### Minimum direct gap, ionisation energy and electron affinity for a set of films with (11-20) faces

The table below lists the minimum direct gap, ionisation energy and electron affinity of 7 films with (11-20) faces. All values were calculated with PBE0@PBE in GPAW 26.7.0. Be aware that the structures were not relaxed with the same method. The relaxation was done earlier with PBE.

| crystal | crystal structure | film | minimum direct gap (eV) | ionisation energy (eV) | electron affinity (eV) |
|---|---|---|---|---|---|
| CdS(11-20) | wurtzite | 10.5 Å | 3.292 | 7.10 | 3.808 |
| AlP(11-20) | wurtzite | 15.5 Å | 3.291 | 6.51 | 3.219 |
| MgZnO2(11-20) | R3m | 9.8 Å | 4.388 | 7.41 | 3.118 |
| AlAs(11-20) | wurtzite | 4.0 Å | 3.540 | 6.52 | 3.080 |
| SrPbCl4(11-20) | R-3m | 7.5 Å | 5.545 | 7.65 | 2.131 |
| ZrCdSeC(11-20) | P3m1 | 6.0 Å | 2.656 | 4.25 | 1.814 |
| Cs2O(11-20) | R-3m | 8.5 Å | 2.628 | 3.53 | 0.951 |

Crystals with a higher ionisation energy tend to have a larger minimum direct gap as well, though the trend has exceptions. CdS(11-20) runs against this trend. Its ionisation energy is higher than that of AlAs(11-20) (7.10 eV against 6.52 eV), yet its minimum direct gap is smaller (3.292 eV against 3.540 eV).